Calculated values of density, Fermi velocity and mean nearest-neighbour distance are given below for 10 crystals of two elements. All calculations used WC and were run in Quantum ESPRESSO 7.5.

| crystal | density (g/cm³) | mean Fermi velocity (×10⁵ m/s) | mean nearest-neighbour distance (Å) |
|---|---|---|---|
| IrSi (CsCl type) | 13.8 | 3.24 | 2.5843 |
| AlIr (CsCl type) | 13.6 | 4.52 | 2.5925 |
| TiPt (CsCl type) | 13.0 | 4.00 | 2.7234 |
| NiGe (CsCl type) | 8.6 | 6.51 | 2.5411 |
| AlRu (CsCl type) | 8.0 | 5.62 | 2.5808 |
| ScGa3 (Cu3Au type) | 6.3 | 6.96 | 2.8678 |
| AlSb (rock salt) | 5.3 | 8.92 | 2.8499 |
| ScAl (Fd-3m) | 3.2 | 2.89 | 2.9095 |
| ScAl3 (Cu3Au type) | 3.1 | 7.52 | 2.8787 |
| LiSc (P4/mmm) | 2.0 | 2.84 | 2.9614 |

LiSc shows the largest mean nearest-neighbour distance in the table, at 2.9614 Å, whilst NiGe shows the smallest, at 2.5411 Å. Crystals whose mean nearest-neighbour distance is larger mostly show a lower density. Compare IrSi with NiGe: mean nearest-neighbour distance 2.5843 Å against 2.5411 Å, density 13.8 g/cm³ against 8.6 g/cm³. Here the larger mean nearest-neighbour distance comes with a higher density, contrary to the tendency. Another exception concerns AlIr and AlRu. Although AlIr has the larger mean nearest-neighbour distance of the two, 2.5925 Å as opposed to 2.5808 Å, its density of 13.6 g/cm³ is higher than the 8.0 g/cm³ found for AlRu. The mean nearest-neighbour distance hardly differs between IrSi and AlRu (2.5843 Å, 2.5808 Å), whereas the density does (13.8 g/cm³, 8.0 g/cm³).